This table lists 13 crystals of space group I422 with their elastic constant C44 and elastic constant C11. All values were calculated with MACE-MPA-0 in MACE 0.3.16.

```
crystal  C44 (GPa)  C11 (GPa)
LiIn4Cu          8       61.2
In4NiCu         19      111.8
Zr4CoCu         23      142.5
Al4CoPt         43      200.0
In4CuAu          9       80.0
AuRhBi4          6       95.1
AgAuPb4         11       56.7
NiAuPb4         12       79.6
Ta4NiRu         67      317.0
BaSrO4          12      108.1
In4CuAg          8       73.3
SrCaO4          16      133.7
Zr4CoHg         24      139.7
```

At the top end of the elastic constant C11 range stands Ta4NiRu with 317.0 GPa. The bottom end is AgAuPb4 with 56.7 GPa. As a tendency, elastic constant C44 and elastic constant C11 rise together. Entries with a higher elastic constant C44 generally show a higher elastic constant C11. For AgAuPb4 and AuRhBi4 the tendency is reversed: elastic constant C44 11 GPa against 6 GPa, elastic constant C11 56.7 GPa against 95.1 GPa, so AgAuPb4 has the higher elastic constant C44 but the lower elastic constant C11. Of the entries, 4 contain gold. Their mean elastic constant C11 is 77.8 GPa, while the remaining crystals average 143.0 GPa.